Computed maximum atomic spin moment and gap between filled and empty levels of point defects in crystals that contain silicon

The table covers 6 point defects in crystals that contain silicon. Their maximum atomic spin moment and gap between filled and empty levels were not measured but calculated, using vdW-DF2 as implemented in SIESTA. All crystal structures came from an earlier relaxation with PBEsol.

```
crystal    crystal structure                              defect  max. spin moment of an atom (μB)  gap between filled and empty levels (eV)
SiGeN2O                   Cm           P-doped, cell of 30 atoms                              0.68                                      1.11
ZnSiO3                  C2/m    O interstitial, cell of 31 atoms                              1.25                                      0.62
Si3H                       –  H vacancy, sheet, cell of 31 atoms                              0.65                                      0.54
Si2GeO6                   C2          Al-doped, cell of 36 atoms                              0.20                                      0.02
Zn4SiGeO8                I-4        Zn vacancy, cell of 27 atoms                              0.28                                      0.00
Mg2SiGeO6                 R3        Ge vacancy, cell of 39 atoms                              0.58                                      0.00
```

Where the gap between filled and empty levels was larger, the maximum atomic spin moment was mostly larger too. An example that did not follow was Al-doped Si2GeO6 against the Ge vacancy in Mg2SiGeO6. The gap between filled and empty levels was 0.02 eV for Al-doped Si2GeO6 and 0.00 eV for the Ge vacancy in Mg2SiGeO6, yet the maximum atomic spin moment of Al-doped Si2GeO6 (0.20 μB) was smaller than that of the Ge vacancy in Mg2SiGeO6 (0.58 μB).